### Table of formation energies for crystals that contain zirconium

We calculated the formation energies of 15 crystals that contain zirconium with PBE+D3(BJ). The runs were done in VASP 6.6.1. The table shows the results. The column for mean atomic mass follows directly from each formula.

| crystal | structure | mean atomic mass (u) | formation energy (eV/atom) |
|---|---|---|---|
| ZrTi3S8 | P2/m | 40.9 | −1.4532 |
| Sr2ZrGeO6 | Pmm2 | 43.5 | −2.8407 |
| ZrTi2Se2S4 | P3m1 | 52.6 | −1.3620 |
| Zr2TiSe2S4 | P-3m1 | 57.4 | −1.4361 |
| ZrSeS | P2/m | 67.4 | −1.4994 |
| Zr3Se4S2 | P-3m1 | 72.6 | −1.4492 |
| Zr3Se5S | Cm | 77.8 | −1.3945 |
| ZrHfTiSe6 | R3 | 87.9 | −1.2504 |
| Zr2Sn3Se10 | C2/m | 88.6 | −0.7049 |
| ZrSi2Te8C | P3m1 | 98.4 | 0.6933 |
| ZrWTe2S2 | Pm | 99.1 | −0.7767 |
| Zr2I3Br3 | Pm | 100.4 | −1.4376 |
| Zr2TiSnTe8 | P2/m | 114.2 | −0.6052 |
| ZrI5 | Cmcm | 121.0 | −0.9452 |
| ZrHf3Te4Se4 | Cm | 121.1 | −1.0753 |

The largest value of the formation energy is 0.6933 eV/atom, for ZrSi2Te8C. The smallest is −2.8407 eV/atom, for Sr2ZrGeO6. Crystals with a higher mean atomic mass mostly have a higher formation energy. The tendency does not hold for ZrHf3Te4Se4 and ZrSi2Te8C. The mean atomic mass of ZrHf3Te4Se4 is higher (121.1 u, against 98.4 u for ZrSi2Te8C). Its formation energy is lower (−1.0753 eV/atom, against 0.6933 eV/atom).